Density of states near the Fermi level, surface energy and work function of films that contain nickel

Below are the density of states near the Fermi level, surface energy and work function for 8 films that contain nickel. All values come from PBEsol calculations that I ran in GPAW 26.7.0.

```
crystal        crystal structure    film  DOS within 0.2 eV of the Fermi level (states/eV per atom)  surface energy (J/m²)  work function (eV)
CoNiB(010)                  Ima2   7.4 Å                                                        1.0                    3.3                 4.4
Ni4W(110)                   I4/m  12.0 Å                                                        1.0                    3.0                 4.6
CoNiB2(001)               P2_1/m  16.0 Å                                                        0.5                    2.6                 4.7
CoNi2(0001)                P-3m1  18.0 Å                                                        1.2                    2.2                 5.0
CoNiSiGe(110)             Pmc2_1   8.4 Å                                                        0.6                    1.9                 4.6
Al2NiPt(100)              Pmn2_1   6.2 Å                                                        0.4                    1.8                 4.8
NiSe(11-20)                  R3m  14.8 Å                                                        0.5                    0.7                 5.0
BaNiAgP2(100)              I-4m2   8.2 Å                                                        0.6                    0.7                 3.9
```

Within this table, the surface energy does not follow the work function in either direction.